### Data set of films with (100) faces with minimum direct gap, electron affinity and ionisation energy

In this table, 16 films with (100) faces appear with their minimum direct gap, electron affinity and ionisation energy. None of the numbers were measured. All were calculated with HSE06@PBE in GPAW. The geometries come from an earlier relaxation with PBE.

```
crystal          crystal structure             film  minimum direct gap (eV)  electron affinity (eV)  ionisation energy (eV)
SiGeO4(100)                   Cmmm           15.3 Å                     4.40                    4.97                   9.365
MgNb2O6(100)               P-42_1m            9.5 Å                     5.06                    3.91                   8.943
KClO3(100)                    Pnma           20.7 Å                     7.03                    0.73                   7.636
LiAgF2(100)                 Pmn2_1            9.4 Å                     3.28                    4.70                   7.524
LaAlO3(100)                 I4/mcm           10.8 Å                     5.52                    1.84                   7.329
HfSiO4(100)                  I-4m2            7.5 Å                     5.35                    2.37                   7.267
Zn2CdSeS2(100)                Imm2            8.0 Å                     2.80                    3.78                   6.578
In2SeS(100)                 Pmn2_1            8.2 Å                     2.05                    4.23                   6.280
Al4GaAs2P3(100)               Imm2            5.9 Å                     1.25                    4.86                   5.921
Al2Ga3As5(100)                Imm2            4.1 Å                     2.38                    3.44                   5.817
GaTlTeSe(100)               P4/mbm            4.2 Å                     1.57                    4.31                   5.740
MgSiN2(100)                 Pna2_1            8.0 Å                     3.45                    2.31                   5.696
GaAlAs2(100)                 P-4m2           14.3 Å                     1.83                    3.98                   5.484
SiGe(100)                     Pmna  7.9 Å, H-capped                     1.76                    3.20                   4.963
BaZnPF(100)                 P4/nmm            8.3 Å                     1.95                    2.34                   4.290
Sr2PdO3(100)                  Immm            3.6 Å                     1.86                    1.16                   2.965
```

The largest minimum direct gap in the table belongs to KClO3(100), at 7.03 eV, and the smallest to Al4GaAs2P3(100), at 1.25 eV. Sorting by minimum direct gap brings out a trend: the ionisation energy is mostly higher where the minimum direct gap is larger, even if not in every case. For BaZnPF(100) and Al4GaAs2P3(100) the tendency is reversed: minimum direct gap 1.95 eV against 1.25 eV, ionisation energy 4.290 eV against 5.921 eV, so BaZnPF(100) has the larger minimum direct gap but the lower ionisation energy.